Crystals of space group R3m: elastic constant C11 and minimum optical phonon frequency

6 crystals of space group R3m with their elastic constant C11 and minimum optical phonon frequency, calculated with PET-MAD-S 1.6 in UPET 0.3.1.

```
crystal	C11 (GPa)	min. optical phonon at Γ (cm⁻¹)
ZnCd3Te3Se	64.38	19.48
AlGa3SbP5	115.21	22.92
TaSiGe2	80.48	26.03
Ga7AsP6	148.81	41.61
Al5Sb2P3	114.51	42.55
Al4SiC2	167.09	105.86
```

Mostly, a crystal with a higher elastic constant C11 also has a higher minimum optical phonon frequency. An exception is AlGa3SbP5: its elastic constant C11 is higher than that of TaSiGe2 (115.21 GPa against 80.48 GPa), yet its minimum optical phonon frequency is lower (22.92 cm⁻¹ against 26.03 cm⁻¹). Averaged over the 3 crystals that contain aluminium, minimum optical phonon frequency is 57.11 cm⁻¹. The remaining crystals average 29.04 cm⁻¹.